Calculated defect formation energy and gap between filled and empty levels of point defects in crystals that contain germanium

The values of defect formation energy and gap between filled and empty levels in this table are calculated, not measured. They come from r2SCAN runs in GPAW 26.7.0 for 13 point defects in crystals that contain germanium.

```json
[
  {"crystal": "Si5GeSn2", "crystal structure": "Cmm2", "defect": "Sn-on-Ge antisite, cell of 32 atoms", "defect formation energy (eV)": 0.37, "gap between filled and empty levels (eV)": 0.32},
  {"crystal": "Ru4SiGe3", "crystal structure": "R3", "defect": "Ge-on-Si antisite, cell of 32 atoms", "defect formation energy (eV)": 0.64, "gap between filled and empty levels (eV)": 0.18},
  {"crystal": "Si4Ge5Sn3", "crystal structure": "P3m1", "defect": "Sn vacancy (next to 3 Ge and 1 Si), cell of 35 atoms", "defect formation energy (eV)": 0.92, "gap between filled and empty levels (eV)": 0.00},
  {"crystal": "SiGe3", "crystal structure": "P-6m2", "defect": "H interstitial, cell of 33 atoms", "defect formation energy (eV)": 1.70, "gap between filled and empty levels (eV)": 0.00},
  {"crystal": "Si4Ge3Sn", "crystal structure": "Pmm2", "defect": "Ge vacancy (site 1 of 2), cell of 31 atoms", "defect formation energy (eV)": 2.08, "gap between filled and empty levels (eV)": 0.00},
  {"crystal": "Ge5SnN8", "crystal structure": "Pm", "defect": "Cu interstitial, cell of 29 atoms", "defect formation energy (eV)": 2.54, "gap between filled and empty levels (eV)": 0.00},
  {"crystal": "Si4GeSn", "crystal structure": "C222_1", "defect": "Sn vacancy, cell of 23 atoms", "defect formation energy (eV)": 3.47, "gap between filled and empty levels (eV)": 0.00},
  {"crystal": "SiGe", "crystal structure": "wurtzite", "defect": "Ge vacancy, cell of 35 atoms", "defect formation energy (eV)": 3.65, "gap between filled and empty levels (eV)": 0.00},
  {"crystal": "RuGeS", "crystal structure": "Pmn2_1", "defect": "S interstitial, cell of 25 atoms", "defect formation energy (eV)": 3.93, "gap between filled and empty levels (eV)": 0.16},
  {"crystal": "RuGe", "crystal structure": "CsCl type", "defect": "Ge-on-Ru antisite, cell of 32 atoms", "defect formation energy (eV)": 4.10, "gap between filled and empty levels (eV)": 0.00},
  {"crystal": "Si2GeSnO8", "crystal structure": "Immm", "defect": "O vacancy (next to 2 Si), cell of 35 atoms", "defect formation energy (eV)": 4.30, "gap between filled and empty levels (eV)": 2.90},
  {"crystal": "Si2Ge3SnN8", "crystal structure": "Pm", "defect": "N vacancy (site 8 of 8), cell of 27 atoms", "defect formation energy (eV)": 4.50, "gap between filled and empty levels (eV)": 0.00},
  {"crystal": "Si3Ge3N8", "crystal structure": "P-6", "defect": "Si-on-N antisite (next to 2 Ge and 1 Si), cell of 28 atoms", "defect formation energy (eV)": 6.34, "gap between filled and empty levels (eV)": 0.00}
]
```

The Si-on-N antisite in Si3Ge3N8 has the highest defect formation energy in the table, at 6.34 eV. The Sn-on-Ge antisite in Si5GeSn2 has the lowest, at 0.37 eV. Knowing the gap between filled and empty levels of a crystal in this table says little about its defect formation energy. Averaged over the 3 crystals that contain nitrogen, the defect formation energy is 4.46 eV. Averaged over all others, it is 2.52 eV.

The energies given are for neutral defects. Atoms are taken from or returned to the pure elements.